Indium-doped crystals: calculated substitution energy and distance to the site's neighbours

Listed below are 17 indium-doped crystals, each with its substitution energy and distance to the site's neighbours as calculated with PET-OMat-S in UPET.

```
crystal	crystal structure	defect	substitution energy (eV)	mean distance to neighbours (Å)
Ag2O3	Fdd2	In-doped, cell of 30 atoms	-3.438	2.180
Ba3LiN	P6_3/mmc	In-doped, cell of 30 atoms	-0.954	4.146
Au	hcp	In-doped, cell of 36 atoms	-0.687	2.956
Mg3CdO4	Amm2	In-doped, cell of 32 atoms	-0.185	2.104
PdIrGe	P4/nmm	In-doped, cell of 24 atoms	-0.089	2.548
NiSi3P4	I-42m	In-doped, cell of 32 atoms	0.504	2.506
NaSnN	P6_3mc	In-doped, cell of 24 atoms	0.629	2.275
Zn2CdTe3	P3m1	In-doped, cell of 24 atoms	0.670	2.893
SiGe	wurtzite	In-doped, cell of 36 atoms	0.761	2.589
Ge	P6_3/mmc	In-doped, −2% biaxial strain in the (0001) plane, cell of 36 atoms	0.796	2.581
Si7Ge	Pm	In-doped, cell of 32 atoms	1.224	2.541
GaBP2	R3m	In-doped, cell of 28 atoms	1.323	2.438
CoNiSi4	P4/mmm	In-doped, −1% biaxial strain in the (001) plane, cell of 24 atoms	1.704	2.466
TiMoCN	P3m1	In-doped, cell of 36 atoms	2.711	2.311
MgCN2	R-3m	In-doped, cell of 64 atoms	2.892	2.271
CoSi2	fluorite	In-doped, cell of 48 atoms	3.897	2.668
BaSrTi2O6	Amm2	In-doped, cell of 30 atoms	6.350	2.150
```

Here the distance to the site's neighbours and the substitution energy appear to vary independently of each other.

The energies listed are for neutral defects, with atoms exchanged with the pure elements.